## Densities of states near the Fermi level of selected crystals of three elements

The table below lists densities of states near the Fermi level for 13 crystals of three elements, calculated with HSE06 in the unnamed plane-wave code. The structures had been relaxed with r2SCAN beforehand. The average atomic mass column is taken from the chemical formula, not computed.

<table>
<tr><th>crystal</th><th>DOS within 0.2 eV of the Fermi level (states/eV per atom)</th><th>mean atomic mass (u)</th></tr>
<tr><td>SiGe2Pb3 (P3m1)</td><td>0.085</td><td>132.49</td></tr>
<tr><td>LuPd2Sn (Heusler)</td><td>0.344</td><td>126.63</td></tr>
<tr><td>Ba3InO (Pm-3m)</td><td>0.894</td><td>108.56</td></tr>
<tr><td>Hf3CN2 (P-3m1)</td><td>0.223</td><td>95.92</td></tr>
<tr><td>YPd2Ge2 (I4/mmm)</td><td>0.395</td><td>89.40</td></tr>
<tr><td>CdHgO2 (P4/nmm)</td><td>0.068</td><td>86.25</td></tr>
<tr><td>Sr3InO (Pm-3m)</td><td>0.675</td><td>78.74</td></tr>
<tr><td>NiPdGe2 (P2_1/m)</td><td>0.255</td><td>77.59</td></tr>
<tr><td>ZrHfN2 (P-6m2)</td><td>0.215</td><td>74.43</td></tr>
<tr><td>WSiC2 (R3m)</td><td>0.313</td><td>58.99</td></tr>
<tr><td>Ti3WSi4 (Pmm2)</td><td>0.327</td><td>54.97</td></tr>
<tr><td>Al3Cu2Rh (P4/mmm)</td><td>0.282</td><td>51.82</td></tr>
<tr><td>Al3Ni2Rh (P4/mmm)</td><td>0.301</td><td>50.21</td></tr>
</table>

Sorted by mean atomic mass, the density of states near the Fermi level values are scattered without a clear pattern. Density of states near the Fermi level ranges from 0.068 states/eV per atom for CdHgO2 to 0.894 states/eV per atom for Ba3InO. The mean atomic mass of Sr3InO (78.74 u) is close to that of NiPdGe2 (77.59 u). Their density of states near the Fermi level values, 0.675 states/eV per atom and 0.255 states/eV per atom, are not. The 3 crystals that contain oxygen have a mean density of states near the Fermi level of 0.546 states/eV per atom, the rest a mean of 0.274 states/eV per atom.